The longitudinal speed of sound, minimum direct gap and density shown here for 6 crystals with the cubic perovskite structure that contain oxygen are calculated values. ABINIT was used, with PBEsol as the method.

```
crystal	longitudinal speed of sound (km/s)	minimum direct gap (eV)	density (g/cm³)
SrSnO3	6.686	2.1	6.3
SrZrO3	7.371	3.6	5.4
HfPbO3	5.416	2.4	10.4
SrHfO3	6.420	4.0	7.6
PbZrO3	5.864	2.4	8.1
ZrGeO3	7.146	1.8	5.2
```

Among the listed crystals, the longitudinal speed of sound is highest for SrZrO3, at 7.371 km/s, and lowest for HfPbO3, at 5.416 km/s. Crystals with a higher density tend to have a lower longitudinal speed of sound.

This does not hold for every pair. SrZrO3 has a higher density than ZrGeO3 (5.4 g/cm³ against 5.2 g/cm³), but a higher longitudinal speed of sound (7.371 km/s against 7.146 km/s). The mean longitudinal speed of sound is 6.826 km/s for the 3 crystals that contain strontium and 6.142 km/s for all others.